For 12 crystals that contain zinc, the table shows the formation energy and elastic constant C33. These were obtained from MACE-MPA-0 calculations in MACE.

| crystal | structure | formation energy (eV/atom) | C33 (GPa) |
|---|---|---|---|
| CaZn5CdCo5 | P3m1 | 0.037 | 170 |
| Zn3SiSe | P3m1 | −0.008 | 17 |
| ZnGeN2 | R3m | −0.082 | 301 |
| ZnSi2GeN4 | I-4 | −0.511 | 178 |
| Zn2HgS3 | P6_3mc | −0.556 | 118 |
| Zn4Te2SeS | P3m1 | −0.578 | 100 |
| Zr4ZnPbC2 | P-6m2 | −0.639 | 149 |
| Zn3PbS4 | P3m1 | −0.657 | 100 |
| Mg2ZnPt3 | R-3m | −0.666 | 232 |
| ZnS | R3m | −0.815 | 131 |
| Mg2Zn2CdSe5 | R3m | −0.904 | 87 |
| MgZn4SeS4 | R3m | −0.905 | 119 |

The formation energy of CaZn5CdCo5 is 0.037 eV/atom, the highest in the table. The formation energy of MgZn4SeS4 is −0.905 eV/atom, the lowest. No clear link between the formation energy and the elastic constant C33 can be seen here.